**Calculated density, band gap, formation energy and mean nearest-neighbour distance of crystals that contain oxygen**

The table lists the density, band gap, formation energy and mean nearest-neighbour distance of 11 crystals that contain oxygen, calculated with optB88-vdW in SIESTA.

```
crystal             density (g/cm³)  band gap (eV)  formation energy (eV/atom)  mean nearest-neighbour distance (Å)
Mn3SnO (P-4m2)                  6.9            0.0                      −0.376                                 2.23
InAgO (Pma2)                    6.7            0.0                      −0.497                                 2.18
BaSrNbBiO6 (I-4)                6.6            2.4                      −2.833                                 2.18
LiTaNbAgO6 (C2)                 6.1            2.3                      −2.539                                 2.01
MnO (rock salt)                 5.4            0.0                      −1.534                                 2.21
Li2TaNbO6 (C2)                  5.3            3.5                      −2.875                                 2.00
MgGeO3 (R-3)                    4.7            3.3                      −2.326                                 1.93
SrLiZrNbO6 (F-43m)              4.6            2.3                      −3.218                                 2.18
ZrSiO4 (I4_1/amd)               4.5            4.5                      −3.390                                 1.73
TiO2 (P4_2/nmc)                 4.4            2.4                      −3.339                                 1.90
VAlO4 (P6_3mc)                  1.8            3.3                      −2.797                                 1.72
```

As a tendency, the mean nearest-neighbour distance is smaller for the crystals with a larger band gap. BaSrNbBiO6 does not follow this tendency: its band gap is larger than that of LiTaNbAgO6 (2.4 eV compared with 2.3 eV), yet its mean nearest-neighbour distance is larger (2.18 Å compared with 2.01 Å).